The table lists 7 films that contain iron. For each, it gives the surface energy and mean nearest-neighbour distance. All values were calculated with EAM in LAMMPS.

```
crystal      crystal structure    film  surface energy (J/m²)  mean nearest-neighbour distance (Å)
Fe4Ni(100)                C2/m  17.2 Å                   1.93                                2.416
FeNi2(110)              I4/mmm   8.7 Å                   1.88                                2.432
FeCo(110)            CsCl type   7.9 Å                   1.75                                2.432
Fe2Ni3(001)               Immm  19.0 Å                   1.96                                2.482
FeCoPt(100)               Imm2   6.6 Å                   2.68                                2.514
FeMo2(001)                Fmmm  19.3 Å                   2.41                                2.574
FePt(110)               P4/mmm   9.5 Å                   2.68                                2.586
```

FePt(110) has the largest mean nearest-neighbour distance in the table, at 2.586 Å. Fe4Ni(100) has the smallest, at 2.416 Å. The mean nearest-neighbour distance and the surface energy tend to rise together. A larger mean nearest-neighbour distance usually comes with a higher surface energy. Some crystals may not follow. Not every pair fits. FeCo(110) has the larger mean nearest-neighbour distance, 2.432 Å compared with 2.416 Å for Fe4Ni(100). Its surface energy, 1.75 J/m², is lower than the 1.93 J/m² of Fe4Ni(100).